For 12 crystals that contain aluminium, the table gives formation energy, density and mean nearest-neighbour distance as calculated with PET-OMat-S in UPET 0.3.1.

```
crystal,structure,formation energy (eV/atom),density (g/cm³),mean nearest-neighbour distance (Å)
AlGaAsP,Fmm2,-0.46,3.8,2.4174
YSc2AlN4,Pmm2,-1.56,4.6,2.2153
TaAl2Ag,I4/mmm,0.12,8.5,2.8470
Al7GaN8,P4/mmm,-1.12,4.5,2.0274
TiTa4Al18W,Cmmm,-0.30,6.3,2.7071
AlSb2As3,P3m1,-0.01,4.3,2.6067
YAl2Ga4SbN8,I-4m2,-0.54,5.2,1.9852
Nb4AlGaC2,P-6m2,-0.54,6.9,2.3619
SrAl3Ga,I-4m2,-0.27,3.5,2.8087
LaAl2Ge2,P-3m1,-0.49,4.9,2.6841
AlGa2InSb4,P222_1,0.04,6.3,2.9034
Al3Ni5,Cmmm,-0.57,6.7,2.4496
```

Formation energy and mean nearest-neighbour distance tend to rise together, with a higher formation energy mostly paired with a larger mean nearest-neighbour distance. Compare AlSb2As3 with TiTa4Al18W: formation energy -0.01 eV/atom against -0.30 eV/atom, mean nearest-neighbour distance 2.6067 Å against 2.7071 Å. The formation energy of AlSb2As3 is higher, and still its mean nearest-neighbour distance is smaller. Such calculations leave open whether all of these crystals can be made. Several exist only on paper.